Here are density and band gap of 8 crystals that contain gallium. Every number comes from a PBE+D3(BJ) calculation in VASP.

```
crystal,structure,density (g/cm³),band gap (eV)
GaB3AsN3,Cm,3.79,0.294
GaSbS3,C2/m,4.19,1.532
GaAgH4O4,P2/m,4.45,0.955
Al2GaInSe6,Cm,4.99,0.519
AlGa2InTe4,P3m1,5.25,0.252
GaInTe2,P-6m2,5.65,0.209
GaSbI,P-3m1,6.09,0.000
Ga4PbTe7,P-3m1,7.09,0.000
```

Splitting the table, the 3 crystals that contain tellurium average 0.154 eV in band gap, against 0.660 eV for all others. There is an inverse tendency between band gap and density. Where the band gap is larger, the density is mostly lower. The tendency breaks for GaAgH4O4 and GaB3AsN3. Although the band gap of GaAgH4O4 (0.955 eV) is larger than that of GaB3AsN3 (0.294 eV), the density of GaAgH4O4 (4.45 g/cm³) is higher than that of GaB3AsN3 (3.79 g/cm³).